### Crystals of three elements compared by maximum zone-centre phonon frequency without LO shift and shear modulus

What follows is a table of 9 crystals of three elements. For each, the maximum zone-centre phonon frequency without LO shift and shear modulus come from calculations with MACE-MPA-0, carried out in MACE 0.3.16.

```
crystal           structure  max. phonon at Γ, no LO shift (cm⁻¹)  shear modulus (GPa)
CsIBr2                 R-3m                                175.50                 3.77
GdMn2Sb2              P-3m1                                170.71                17.27
Al4CdCo                Pmma                                375.13                31.77
BaRuO3     cubic perovskite                                437.77                60.94
Ti2W3Si4               C2/m                                382.15                68.99
Ti2Sn3O10              Cmmm                                732.50                89.88
MgCo6Si6             P6/mmm                                440.54                91.16
Co2RhRu                R-3m                                219.11               128.03
TaNb2C3                Immm                                626.64               193.36
```

Crystals with a higher maximum zone-centre phonon frequency without LO shift tend to have a higher shear modulus as well. Compare BaRuO3 and Co2RhRu: the maximum zone-centre phonon frequency without LO shift is higher for BaRuO3 (437.77 cm⁻¹, against 219.11 cm⁻¹), while the shear modulus is lower (60.94 GPa, against 128.03 GPa). The highest maximum zone-centre phonon frequency without LO shift belongs to Ti2Sn3O10 (732.50 cm⁻¹), while GdMn2Sb2 has the lowest (170.71 cm⁻¹).